**Refractive index, birefringence and maximum zone-centre phonon frequency without LO shift in a set of crystals of space group R32**

Here we look at 16 crystals of space group R32. Their refractive index, birefringence and maximum zone-centre phonon frequency without LO shift were calculated with PBE, using VASP 6.6.1, and are given in the table.

| crystal | long-wavelength refractive index | birefringence, extraordinary less ordinary index | max. phonon at Γ, no LO shift (cm⁻¹) |
|---|---|---|---|
| ScGaO3 | 2.159 | -0.074 | 624.90 |
| AlInO3 | 2.041 | -0.076 | 650.92 |
| LaYAl2O6 | 2.111 | -0.038 | 727.55 |
| BaHfAl2O6 | 2.156 | 0.018 | 728.78 |
| ScAl5N6 | 2.297 | 0.142 | 734.14 |
| LaScAl2O6 | 2.165 | -0.046 | 734.46 |
| LuYAl2O6 | 2.037 | -0.044 | 738.74 |
| YScAl2O6 | 2.108 | -0.060 | 741.08 |
| CaZrAl2O6 | 2.127 | -0.014 | 758.21 |
| ZnSiO3 | 1.980 | -0.053 | 777.54 |
| Al5InN6 | 2.282 | 0.178 | 786.15 |
| CO2 | 1.691 | 0.070 | 1197.38 |
| CsBe2BO3F2 | 1.508 | -0.067 | 1256.62 |
| RbBe2BO3F2 | 1.479 | -0.081 | 1265.59 |
| NaBe2BO3F2 | 1.474 | -0.099 | 1286.46 |
| NaNO3 | 1.483 | -0.218 | 1338.84 |

The maximum zone-centre phonon frequency without LO shift ranges from 624.90 cm⁻¹ for ScGaO3 up to 1338.84 cm⁻¹ for NaNO3. In general, the maximum zone-centre phonon frequency without LO shift goes down as the refractive index goes up, although not in every case. One case that goes against this is Al5InN6 compared with AlInO3. With a refractive index of 2.282 against 2.041, Al5InN6 has the higher refractive index, but its maximum zone-centre phonon frequency without LO shift of 786.15 cm⁻¹ is higher than the 650.92 cm⁻¹ of AlInO3. The 3 crystals that contain beryllium have a mean maximum zone-centre phonon frequency without LO shift of 1269.56 cm⁻¹, compared with 810.67 cm⁻¹ for the others.